Lattice parameter b, volume per atom and lattice parameter c across crystals of space group Fddd that contain boron

The table below collects the lattice parameter b, volume per atom and lattice parameter c for 8 crystals of space group Fddd that contain boron, computed with PBE in VASP 6.6.1. Mean atomic mass is different: there is no calculation behind it, just the chemical formula.

| crystal | b (Å) | volume per atom (Å³) | c (Å) | mean atomic mass (u) |
|---|---|---|---|---|
| DyV2B2 | 9.27 | 14.46 | 9.335 | 57.20 |
| TbV2B2 | 9.31 | 14.55 | 9.353 | 56.49 |
| NdMn2B2 | 9.06 | 13.52 | 9.634 | 55.15 |
| LaFe2B2 | 8.81 | 13.11 | 9.967 | 54.44 |
| PrCr2B2 | 9.34 | 14.19 | 9.364 | 53.30 |
| RuB2 | 6.62 | 8.97 | 8.145 | 40.90 |
| CaCo2B2 | 8.70 | 12.16 | 10.000 | 35.91 |
| CaNi2B2 | 9.09 | 12.58 | 9.661 | 35.82 |

If we look down the lattice parameter b column, PrCr2B2 has the largest lattice parameter b, 9.34 Å, while RuB2 has the smallest lattice parameter b, 6.62 Å. As a rough rule in this table, a larger volume per atom goes along with a larger lattice parameter b, with some exceptions. Not every pair fits. With 14.46 Å³, DyV2B2 has a larger volume per atom than PrCr2B2 (14.19 Å³), and still its lattice parameter b of 9.27 Å is smaller than that of PrCr2B2, 9.34 Å.